Calculated Poisson's ratio and Debye temperature of crystals of three elements

Below are 11 crystals of three elements with their Poisson's ratio and Debye temperature. The values come from r2SCAN+D3(BJ)-ATM calculations run in the unnamed code.

```
crystal          Poisson's ratio  elastic Debye temperature (K)
In2SeS (Pmn2_1)           0.2282                            212
In3AsP2 (Imm2)            0.2901                            283
AlInO3 (R3c)              0.2606                            644
HfSi3O8 (P2/m)            0.2447                            863
ZrHfO4 (Pmmn)             0.3442                            434
Al3AsP2 (Imm2)            0.2621                            499
In2SbP (P-4m2)            0.2927                            241
GaIn2N3 (Cm)              0.3078                            444
ZrHf3N4 (Cmmm)            0.2553                            536
ScInO3 (R3c)              0.3180                            533
AlIn2N3 (Cm)              0.3031                            486
```

The Poisson's ratio is highest for ZrHfO4, at 0.3442, and lowest for In2SeS, at 0.2282. Knowing the Poisson's ratio of a crystal here says little about its Debye temperature.